The following data cover 9 crystals that contain phosphorus. Their band gaps were calculated with LMBJ, using VASP. Before these calculations, the crystal structures were relaxed with r2SCAN. The mean atomic mass requires no calculation, being determined by the formula.

| crystal | band gap (eV) | mean atomic mass (u) |
|---|---|---|
| In3As2P (I-4m2) | 0.83 | 87.5 |
| TaNbP2 (Pc) | 0.00 | 84.0 |
| Ga3As2P (I-4m2) | 1.92 | 65.0 |
| AlGaInP3 (Imm2) | 2.30 | 50.7 |
| AlGa2AsP2 (Imm2) | 2.27 | 50.5 |
| Al3As2P (I-4m2) | 2.16 | 43.6 |
| BaHfP2O8 (P-3m1) | 6.51 | 42.1 |
| GaAlP2 (Pmn2_1) | 2.31 | 39.7 |
| LiZnP (half-Heusler) | 2.01 | 34.4 |

The values of band gap span the interval between TaNbP2, with 0.00 eV, and BaHfP2O8, with 6.51 eV. On the whole, a larger band gap goes with a lower mean atomic mass. AlGaInP3 is an exception: its band gap is larger than that of LiZnP (2.30 eV against 2.01 eV), yet its mean atomic mass is higher (50.7 u against 34.4 u).